Below are the transverse speed of sound and longitudinal speed of sound of 14 crystals of four elements. None of these numbers comes from experiment. They were all calculated in MACE 0.3.16 at the MACE-MPA-0 level.

| crystal | transverse speed of sound (km/s) | longitudinal speed of sound (km/s) |
|---|---|---|
| Na3AsH6O7 (R3) | 2.86 | 5.20 |
| LaScAs2O8 (I-4m2) | 2.89 | 5.93 |
| NaNdZr2O6 (Fm-3m) | 3.92 | 7.27 |
| KFeNiAs2 (I-4m2) | 1.99 | 3.68 |
| TiSi2GeO8 (Pm) | 5.79 | 9.74 |
| Hf4ZnCdO10 (Amm2) | 2.53 | 5.12 |
| SrCaZr2O6 (Fm-3m) | 4.28 | 7.67 |
| Mn2AlGaSn2 (P4mm) | 2.38 | 4.14 |
| CoNiPtRu (Pmmm) | 2.99 | 5.53 |
| Ge2Sn2Te3Se (Cm) | 1.47 | 2.71 |
| Ti2TaNbCo8 (R3m) | 2.80 | 5.77 |
| NaLiBi2O6 (Cmmm) | 2.62 | 4.93 |
| Sr3Ti2RuO9 (P4/mmm) | 3.89 | 7.17 |
| CaLa2TiO6 (P2_1/c) | 3.36 | 6.33 |

- A rough rule holds in this set. A higher longitudinal speed of sound tends to come with a higher transverse speed of sound. Treat it as a tendency only.
- Not every pair follows the trend. For LaScAs2O8 the longitudinal speed of sound is 5.93 km/s and the transverse speed of sound is 2.89 km/s. For CoNiPtRu they are 5.53 km/s and 2.99 km/s. So LaScAs2O8 has the higher longitudinal speed of sound, but its transverse speed of sound is lower.
- Look at the 9 crystals that contain oxygen. On average their transverse speed of sound is 3.57 km/s. For all the others it is 2.33 km/s.